Calculations with WC in SIESTA gave the densities of states near the Fermi level of 9 crystals that contain tellurium, which are listed in the table. The crystal structures had been relaxed with PBE before these calculations. No calculation was needed for the mean atomic mass, which followed from the formula.

```json
[
  {"crystal": "Fe2TeSe", "structure": "P-6m2", "DOS within 0.2 eV of the Fermi level (states/eV per atom)": 0.997, "mean atomic mass (u)": 79.6},
  {"crystal": "Ni3Te2", "structure": "P2_1/m", "DOS within 0.2 eV of the Fermi level (states/eV per atom)": 0.916, "mean atomic mass (u)": 86.3},
  {"crystal": "Mo4Te3", "structure": "R-3m", "DOS within 0.2 eV of the Fermi level (states/eV per atom)": 0.751, "mean atomic mass (u)": 109.5},
  {"crystal": "MnNiTe2", "structure": "P-3m1", "DOS within 0.2 eV of the Fermi level (states/eV per atom)": 0.509, "mean atomic mass (u)": 92.2},
  {"crystal": "K2SiPbTe4", "structure": "C2/m", "DOS within 0.2 eV of the Fermi level (states/eV per atom)": 0.504, "mean atomic mass (u)": 103.0},
  {"crystal": "PdTe2", "structure": "CdI2 type", "DOS within 0.2 eV of the Fermi level (states/eV per atom)": 0.499, "mean atomic mass (u)": 120.5},
  {"crystal": "PtTe", "structure": "R-3m", "DOS within 0.2 eV of the Fermi level (states/eV per atom)": 0.479, "mean atomic mass (u)": 161.3},
  {"crystal": "AgSnTeSe", "structure": "R3m", "DOS within 0.2 eV of the Fermi level (states/eV per atom)": 0.308, "mean atomic mass (u)": 108.3},
  {"crystal": "Cd2Sn2Te3Se", "structure": "P4/mmm", "DOS within 0.2 eV of the Fermi level (states/eV per atom)": 0.205, "mean atomic mass (u)": 115.5}
]
```

Where the density of states near the Fermi level was higher, the mean atomic mass was usually lower. Mo4Te3 (density of states near the Fermi level 0.751 states/eV per atom, mean atomic mass 109.5 u) and K2SiPbTe4 (density of states near the Fermi level 0.504 states/eV per atom, mean atomic mass 103.0 u) did not fit: the crystal with the higher density of states near the Fermi level had the higher mean atomic mass. PdTe2 and AgSnTeSe did not follow the tendency either. Although PdTe2 had the higher density of states near the Fermi level, 0.499 states/eV per atom to 0.308 states/eV per atom, its mean atomic mass of 120.5 u was higher than the 108.3 u found for AgSnTeSe. Fe2TeSe had the highest density of states near the Fermi level, at 0.997 states/eV per atom, and Cd2Sn2Te3Se the lowest, at 0.205 states/eV per atom.